# Memo on maximum zone-centre phonon frequency without LO shift, volume per atom and minimum optical phonon frequency of crystals of space group P2

The maximum zone-centre phonon frequency without LO shift, volume per atom and minimum optical phonon frequency of 21 crystals of space group P2 are tabulated below. I obtained them from calculations with SevenNet-l3i5, carried out in SevenNet.

```
crystal	max. phonon at Γ, no LO shift (cm⁻¹)	volume per atom (Å³)	min. optical phonon at Γ (cm⁻¹)
TiSiO4	1104	17.0	17
SiGeSnO6	1060	17.6	-97
HfSiGeO6	1055	18.3	-81
ZrSiGeO6	1054	18.7	-83
ZrSiSnO6	1003	20.9	-75
HfSi2GeO8	886	10.6	124
ZnCdW2O8	830	12.4	74
CdCuW2O8	820	12.4	65
ScTa2AlO8	806	11.2	101
LuTa2AlO8	802	11.5	94
LuScTa2O8	797	12.3	98
Sc2TaNbO8	794	12.0	116
LaScTa2O8	781	13.1	71
Y2TaNbO8	780	12.7	113
SiGe2PbO8	776	10.2	117
Hf2TiRuO8	742	11.5	98
Li6SbAsO8	702	9.3	131
Li6BiAsO8	673	9.8	102
HfNbVSi6	409	14.6	94
TaNbVSi6	402	14.2	105
TiTaMoSi6	398	14.1	107
```

The maximum zone-centre phonon frequency without LO shift ranges from 398 cm⁻¹ for TiTaMoSi6 to 1104 cm⁻¹ for TiSiO4. I see a tendency for the maximum zone-centre phonon frequency without LO shift to run against the minimum optical phonon frequency: where the minimum optical phonon frequency is higher, the maximum zone-centre phonon frequency without LO shift is mostly lower. An example against the trend: HfSi2GeO8 has a higher minimum optical phonon frequency than HfNbVSi6, 124 cm⁻¹ compared with 94 cm⁻¹, and still a higher maximum zone-centre phonon frequency without LO shift, 886 cm⁻¹ compared with 409 cm⁻¹.

A negative value in this phonon table stands for an imaginary frequency. Where one appears, I take it to mean that the structure is not stable as given.